Calculations with r2SCAN+D3(BJ)-ATM, performed in the unnamed plane-wave code, provide the band gap, mean nearest-neighbour distance, surface energy and ionisation energy of the 15 films that contain phosphorus gathered in the following table.

| crystal | crystal structure | film | band gap (eV) | mean nearest-neighbour distance (Å) | surface energy (J/m²) | ionisation energy (eV) |
|---|---|---|---|---|---|---|
| BaNaP(10-10) | P-62m | 6.8 Å | 0.8 | 2.991 | 0.753 | 2.58 |
| SrCaZn4P4(010) | C2/m | 4.0 Å | 1.9 | 2.451 | 0.884 | 4.42 |
| Sr2ZnAsP(110) | Cmc2_1 | 8.2 Å | 1.4 | 2.583 | 1.021 | 3.03 |
| CsCd4P3(11-20) | R-3m | 6.5 Å | 0.4 | 2.690 | 0.604 | 4.19 |
| Ga2SbP(11-20) | R3m | 4.1 Å | 1.7 | 2.371 | 0.556 | 5.39 |
| RuPSe(010) | P2_1/c | 5.9 Å | 0.4 | 2.306 | 1.439 | 5.07 |
| AlGaInP3(11-20) | P3m1 | 9.9 Å | 1.4 | 2.367 | 0.936 | 5.61 |
| La5As4P(010) | Immm | 6.1 Å | 0.3 | 2.959 | 0.737 | 3.72 |
| BP(11-20) | R-3m | 6.4 Å | 0.6 | 1.800 | 2.250 | 5.38 |
| InP(11-20) | wurtzite | 8.4 Å | 1.9 | 2.514 | 0.743 | 5.61 |
| AlGa3As2P2(010) | Cm | 3.9 Å | 2.1 | 2.316 | 0.772 | 5.73 |
| GaIn4P5(11-20) | R3m | 8.2 Å | 1.6 | 2.466 | 0.802 | 5.48 |
| ZnAlPS(11-20) | R3m | 13.4 Å | 2.2 | 2.296 | 0.914 | 6.07 |
| Al6As5P(10-10) | P31m | 18.1 Å | 1.9 | 2.405 | 0.915 | 5.63 |
| In4AsP3(11-20) | P3m1 | 8.4 Å | 1.8 | 2.529 | 0.695 | 5.53 |

At one end of the range stands ZnAlPS(11-20), with an ionisation energy of 6.07 eV, and at the other BaNaP(10-10), with 2.58 eV. A higher ionisation energy generally goes along with a larger band gap in this set. Among the departures from this tendency is AlGaInP3(11-20). Its ionisation energy of 5.61 eV exceeds the 4.42 eV of SrCaZn4P4(010), whereas its band gap (1.4 eV) is smaller than the 1.9 eV found for SrCaZn4P4(010). Likewise, RuPSe(010) has a higher ionisation energy than Sr2ZnAsP(110) (5.07 eV and 3.03 eV, respectively), but the band gap of RuPSe(010) is smaller: 0.4 eV, compared with 1.4 eV for Sr2ZnAsP(110).